# Table of outward shift of the neighbours and maximum shift of a host atom for point defects in crystals that contain gold

We calculated the outward shift of the neighbours and maximum shift of a host atom of 9 point defects in crystals that contain gold with PBEsol in VASP. The table collects the results.

```
crystal  crystal structure                                                                   defect  mean outward shift of neighbours (Å)  max. shift of a host atom (Å)
Au3Pt           Cu3Au type                                      Au-on-Pt antisite, cell of 32 atoms                                 0.013                          0.013
MgAu             CsCl type                                             Mg vacancy, cell of 31 atoms                                -0.025                          0.047
Au                  I4/mmm    Au vacancy, +1.6% biaxial strain in the (001) plane, cell of 26 atoms                                -0.050                          0.062
AuPd                  R-3m  Au vacancy, +0.75% biaxial strain in the (0001) plane, cell of 31 atoms                                -0.050                          0.069
NaAu2          cubic Laves                                             Na vacancy, cell of 23 atoms                                -0.032                          0.177
Au2PbP2               Cmcm                                      Au-on-Pb antisite, cell of 30 atoms                                -0.123                          0.230
RbAuSe                Cmcm    Rb vacancy, +1.5% biaxial strain in the (001) plane, cell of 23 atoms                                -0.029                          0.365
TlAuP2                 R3m                                       P-on-Tl antisite, cell of 28 atoms                                -0.347                          0.449
AlAuO2            P6_3/mmc                                              O vacancy, cell of 31 atoms                                -0.230                          0.938
```

Among these crystals, the Au-on-Pt antisite in Au3Pt has the largest outward shift of the neighbours, at 0.013 Å, and the P-on-Tl antisite in TlAuP2 the smallest outward shift of the neighbours, at -0.347 Å. As a tendency, a smaller outward shift of the neighbours is found together with a larger maximum shift of a host atom. Compared with the Au vacancy in Au, the Rb vacancy in RbAuSe has the larger maximum shift of a host atom (0.365 Å against 0.062 Å), yet its outward shift of the neighbours is larger, at -0.029 Å against -0.050 Å.